## Computed data for crystals that contain oxygen: band gaps

For 15 crystals that contain oxygen, the table gives the band gaps as calculated with PBE in SIESTA 5.4.2. Structural relaxation was carried out beforehand with PBEsol. Mean atomic masses are obtained from the formulas alone and are not results of the calculations.

```
crystal    structure  mean atomic mass (u)  band gap (eV)
Cs2PbO3         Cmcm                    87           1.60
HfTiO4          Pmmm                    48           1.88
TaV3O8          Cmmm                    38           0.00
Mn2SO         P2_1/m                    39           0.18
ZrHfGe2O6       Pmm2                    51           1.41
Ca2TiNbO6     P4/mmm                    32           0.00
Ti2MnPdO6         R3                    35           0.00
TaNb2VO8        Cmm2                    45           0.00
Ba2ScNbO6      Fm-3m                    51           2.69
Sr2MoO4       I4/mmm                    48           0.00
Ba2MnCdO4     P4/mmm                    63           0.00
Au2O3           Fdd2                    88           0.86
AlPO4         P3_121                    20           5.72
Si3GeO8           P3                    24           4.87
Ti2CdSiO6      P-3m1                    33           0.00
```

No clear relation between band gap and mean atomic mass appears in these data.